For 19 elemental crystals we calculated the longitudinal speed of sound, elastic constant C12 and Poisson's ratio with PET-MAD-S 1.6 in UPET 0.3.1. The values are set out in the following table.

| crystal | structure | longitudinal speed of sound (km/s) | C12 (GPa) | Poisson's ratio |
|---|---|---|---|---|
| Re | fcc | 5.131 | 185.3 | 0.233 |
| Cu | hcp | 4.692 | 117.7 | 0.342 |
| Cr | bcc | 6.518 | 38.1 | 0.188 |
| Li | R-3m | 6.336 | 13.2 | 0.295 |
| Hf | fcc | 2.929 | 71.4 | 0.338 |
| Ta | bcc | 3.331 | 121.1 | 0.379 |
| Nb | bcc | 3.720 | 88.7 | 0.464 |
| C | diamond | 17.314 | 119.1 | 0.076 |
| Hf | hcp | 3.331 | 59.0 | 0.248 |
| Ge | Pm-3m | 4.394 | 25.2 | 0.276 |
| W | bcc | 4.578 | 145.5 | 0.272 |
| Pt | fcc | 3.471 | 201.1 | 0.436 |
| Sb | Pm-3m | 3.553 | 15.0 | 0.290 |
| Te | P3_121 | 2.216 | 9.0 | 0.302 |
| Ge | diamond | 4.533 | 42.1 | 0.250 |
| Ge | P4_32_12 | 4.412 | 25.9 | 0.200 |
| Ti | P6/mmm | 6.193 | 78.4 | 0.271 |
| Te | P3_221 | 2.227 | 9.1 | 0.300 |
| Pd | hcp | 4.327 | 162.9 | 0.395 |

In this table there is no clear relationship between elastic constant C12 and longitudinal speed of sound. Cu and C are almost level on elastic constant C12, at 117.7 GPa and 119.1 GPa, yet the longitudinal speed of sound is 4.692 km/s for the one and 17.314 km/s for the other. Averaged over the 3 crystals that contain germanium, the elastic constant C12 is 31.1 GPa. For the others the mean is 89.7 GPa.